# Calculated band gaps for crystals that contain nitrogen

We ran GLLB-SC calculations in GPAW 26.7.0 on 15 crystals that contain nitrogen, and the table shows the resulting band gaps. These calculations start from structures that had already been relaxed with PBEsol. Unlike the other columns, the mean atomic mass comes straight from the formula rather than from the calculations.

| crystal | mean atomic mass (u) | band gap (eV) |
|---|---|---|
| TaNO (P2_1/c) | 70 | 3.5 |
| Sc2InN3 (Immm) | 41 | 2.7 |
| YScGaN3 (Cm) | 41 | 2.4 |
| SiGeSnN4 (I2_12_12_1) | 39 | 3.1 |
| Ga3NO3 (P6_3/m) | 39 | 1.5 |
| ZrTiN2O (Cm) | 37 | 2.6 |
| Ga3AlN4 (Cm) | 37 | 3.9 |
| AlGa2N3 (P3m1) | 35 | 3.8 |
| Ca2ZnN2 (I4/mmm) | 35 | 2.4 |
| HfSi4GeN8 (I-4) | 34 | 4.2 |
| HfSi4GeN8 (P1) | 34 | 4.3 |
| TiSi2GeN4O2 (P1) | 26 | 4.6 |
| Si2N2O (Cmc2_1) | 20 | 8.0 |
| NaNF6 (Fm-3m) | 19 | 4.1 |
| NaN3 (C2/m) | 16 | 6.4 |

There is a general tendency for the mean atomic mass to be lower in crystals whose band gap is larger, with some exceptions. TaNO and Ca2ZnN2 break the pattern: TaNO has the larger band gap of the two (3.5 eV versus 2.4 eV), and still its mean atomic mass (70 u) is higher than that of Ca2ZnN2 (35 u). Looking at the band gap, the values span from 1.5 eV for Ga3NO3 to 8.0 eV for Si2N2O. The 5 crystals that contain silicon have a mean band gap of 4.8 eV, while the others average 3.3 eV.